This table gives calculated values of layer spacing, electron affinity and effective electron mass for 10 sheets that contain germanium. The calculations were done with rev-vdW-DF2 in Quantum ESPRESSO 7.5.

```
crystal	form	layer spacing (Å)	electron affinity (eV)	electron mass (mₑ)
GeSnBi4Te8	2 layers	13.87	4.5	0.10
GeSnS3	2 layers	7.05	4.3	2.03
TlGeF3	2 layers	7.00	2.6	0.85
GeP	2 layers	6.33	4.4	0.32
Sc2Ge2S5	2 layers	15.16	5.2	0.26
Ge2SeS	3 layers	5.36	3.8	1.77
GeI2	2 layers	6.87	4.0	0.22
GeBi2Te4	2 layers	13.86	4.4	0.10
GeS	4 layers	5.26	3.8	1.78
TiGeO3	2 layers	6.54	4.1	2.27
```

- In most cases, a crystal whose electron affinity is larger also has a larger layer spacing.
- Compared with TlGeF3, GeP has the larger electron affinity (4.4 eV against 2.6 eV), yet its layer spacing of 6.33 Å is smaller than the 7.00 Å of TlGeF3.
- The electron affinity ranges from 2.6 eV for TlGeF3 up to 5.2 eV for Sc2Ge2S5.